**Crystals that contain hydrogen compared by density and volume per atom**

We calculate the density and volume per atom of 10 crystals that contain hydrogen with PBE, using VASP, and collect the results in the table below. The mean atomic mass follows from the formula alone and is not a result of the calculations.

```
crystal	structure	mean atomic mass (u)	density (g/cm³)	volume per atom (Å³)
BeH	zinc blende	5	1.4	6.11
Ta3H8	Pm-3m	50	10.8	7.68
RbPtH6	Pm-3m	36	6.9	8.61
TiMnH6	Fm-3m	14	2.2	10.15
Li2H	Fdd2	5	0.7	11.64
Mg3H	P6_3/mmc	18	1.5	19.83
Sn3H2	R-3c	72	6.0	19.85
CsH2	rutile	45	2.4	31.06
Cs3HS	Pm-3m	86	3.9	36.90
Tl3HBr2	P6/mmm	129	4.9	43.44
```

Crystals with a higher mean atomic mass tend to have a higher density as well, although the trend is not strict. The tendency does not hold for Cs3HS and RbPtH6. With a mean atomic mass of 86 u, Cs3HS exceeds RbPtH6 (36 u) in this respect, but its density of 3.9 g/cm³ is lower than that of RbPtH6, which is 6.9 g/cm³.

Compared with RbPtH6, Cs3HS has heavier atoms but also more room per atom (36.90 Å³ against 8.61 Å³). Because density is the mean atomic mass divided by the volume per atom, the larger volume makes Cs3HS the less dense of the two. Ta3H8 has the highest density in the table (10.8 g/cm³), and Li2H has the lowest density (0.7 g/cm³).

Calculations with PBE usually overestimate volumes slightly, which makes the densities slightly too low.